## Crystals of two elements: calculated band gap, effective electron mass and effective hole mass

Below are the calculated band gap, effective electron mass and effective hole mass of 9 crystals of two elements. All values come from HSE06 calculations in VASP 6.6.1.

\begin{tabular}{lrrrr}
\hline
crystal & structure & band gap (eV) & electron mass (mₑ) & hole mass (mₑ) \\
\hline
Nb2O5 & C2/m & 3.804 & 0.63 & 1.9 \\
Ta2O5 & C2/m & 4.726 & 0.72 & 1.2 \\
BeO & P4\_2/mnm & 9.200 & 0.57 & 1.1 \\
BaO & rock salt & 3.326 & 0.49 & 1.0 \\
SnS2 & Fd-3m & 2.171 & 0.42 & 0.8 \\
MgS & wurtzite & 4.530 & 0.27 & 0.7 \\
MgSe & wurtzite & 3.640 & 0.21 & 0.6 \\
SiC & P6\_3mc & 3.175 & 0.34 & 0.6 \\
HfS2 & P4\_2/nmc & 1.468 & 0.44 & 0.4 \\
\hline
\end{tabular}

Crystals with a larger effective hole mass mostly have a larger band gap as well. SnS2 and MgSe run against this tendency. The effective hole mass is 0.8 mₑ for SnS2 and 0.6 mₑ for MgSe, but the band gap of SnS2, 2.171 eV, is smaller than that of MgSe, 3.640 eV. The largest band gap belongs to BeO (9.200 eV). The smallest belongs to HfS2 (1.468 eV).